**Germanium-doped crystals: change in volume per atom, substitution energy and maximum gap near the Fermi level**

Unnamed-code calculations with PBE give the change in volume per atom, substitution energy and maximum gap near the Fermi level of the 15 germanium-doped crystals listed here.

<table>
<tr><th>crystal</th><th>crystal structure</th><th>defect</th><th>change in volume (%)</th><th>substitution energy (eV)</th><th>max. gap near the Fermi level (eV)</th></tr>
<tr><td>Al3BN4</td><td>Cmc2_1</td><td>Ge-doped, cell of 64 atoms</td><td>2.126</td><td>3.2</td><td>3.59</td></tr>
<tr><td>Si2N2O</td><td>Cmc2_1</td><td>Ge-doped, cell of 40 atoms</td><td>2.622</td><td>6.6</td><td>2.61</td></tr>
<tr><td>AlGa3O6</td><td>R3</td><td>Ge-doped, cell of 40 atoms</td><td>1.260</td><td>2.5</td><td>2.58</td></tr>
<tr><td>Al3GaIn2N6</td><td>P3m1</td><td>Ge-doped, cell of 36 atoms</td><td>4.680</td><td>4.4</td><td>0.27</td></tr>
<tr><td>AlN</td><td>zinc blende</td><td>Ge-doped, cell of 54 atoms</td><td>0.233</td><td>4.0</td><td>3.23</td></tr>
<tr><td>AlGaO3</td><td>R3c</td><td>Ge-doped, cell of 40 atoms</td><td>2.312</td><td>5.8</td><td>2.96</td></tr>
<tr><td>AlB2P3</td><td>Cmc2_1</td><td>Ge-doped, cell of 72 atoms</td><td>-0.072</td><td>1.6</td><td>0.84</td></tr>
<tr><td>AlGaInN3</td><td>Cm</td><td>Ge-doped, cell of 36 atoms</td><td>-0.986</td><td>0.3</td><td>1.25</td></tr>
<tr><td>GaB5As6</td><td>Cm</td><td>Ge-doped, cell of 36 atoms</td><td>-0.255</td><td>0.5</td><td>0.28</td></tr>
<tr><td>Al3As2P</td><td>Imm2</td><td>Ge-doped, cell of 30 atoms</td><td>0.380</td><td>2.0</td><td>1.26</td></tr>
<tr><td>NaSnP</td><td>Cmc2_1</td><td>Ge-doped, +1% biaxial strain in the (10-10) plane, cell of 24 atoms</td><td>0.832</td><td>1.2</td><td>0.40</td></tr>
<tr><td>Ga2InP3</td><td>Cm</td><td>Ge-doped, −3.6% biaxial strain in the (11-20) plane, cell of 24 atoms</td><td>0.819</td><td>1.5</td><td>0.45</td></tr>
<tr><td>AlGa2In2P5</td><td>I-4m2</td><td>Ge-doped, cell of 50 atoms</td><td>0.512</td><td>1.6</td><td>0.85</td></tr>
<tr><td>Ga2TeS2</td><td>I4_1md</td><td>Ge-doped, cell of 30 atoms</td><td>0.622</td><td>1.7</td><td>0.76</td></tr>
<tr><td>Be2Al3GaO8</td><td>Pm</td><td>Ge-doped, cell of 42 atoms</td><td>1.681</td><td>5.6</td><td>2.90</td></tr>
</table>

- Crystals with a higher substitution energy mostly have a larger change in volume per atom as well.
- Ge-doped AlN and Ge-doped NaSnP run against this trend. The substitution energy of Ge-doped AlN is higher (4.0 eV against 1.2 eV), but its change in volume per atom is smaller (0.233 % against 0.832 %).
- Extremes of substitution energy: Ge-doped Si2N2O at 6.6 eV and Ge-doped AlGaInN3 at 0.3 eV.

Only neutral defects are considered, with atoms exchanged with the pure elements.